For 10 films with (100) faces we list here the band gap and ionisation energy, which were obtained from calculations with PBEsol, carried out in GPAW.

| crystal | crystal structure | film | band gap (eV) | ionisation energy (eV) |
|---|---|---|---|---|
| Mg3ZnCd2O6(100) | – | 13 Å, Cd at the surface | 0.5 | 4.764 |
| In3Sb2As(100) | I-4m2 | 9.1 Å | 0.6 | 4.623 |
| In5P3N2(100) | Imm2 | 7.8 Å | 0.9 | 5.253 |
| AgP2(100) | P2_1/c | 11.3 Å | 1.0 | 4.052 |
| Al3BiAs2(100) | I-4m2 | 4.2 Å | 1.0 | 4.666 |
| GaIn4Sb5(100) | Imm2 | 4.6 Å | 1.0 | 4.821 |
| AlGaAg2As2I2(100) | C2 | 6.1 Å | 1.1 | 4.828 |
| Zn2HgTe2Se(100) | Imm2 | 8.6 Å | 1.2 | 5.215 |
| NaLiGa2Te4(100) | I-4 | 16.9 Å | 1.5 | 5.352 |
| Na2MgCl4(100) | Pbam | 10.3 Å | 3.9 | 6.766 |

Comparing the band gap with the ionisation energy, one finds that the two mostly rise together, a larger band gap going with a higher ionisation energy in most of the table. The tendency does not hold everywhere. Compared with Mg3ZnCd2O6(100), AgP2(100) has the larger band gap (1.0 eV against 0.5 eV) but an ionisation energy that is lower, 4.052 eV against 4.764 eV. Another departure occurs between Al3BiAs2(100) and In5P3N2(100). Here Al3BiAs2(100) combines the larger band gap, 1.0 eV as against 0.9 eV, with an ionisation energy of 4.666 eV that is lower than that of In5P3N2(100) (5.253 eV).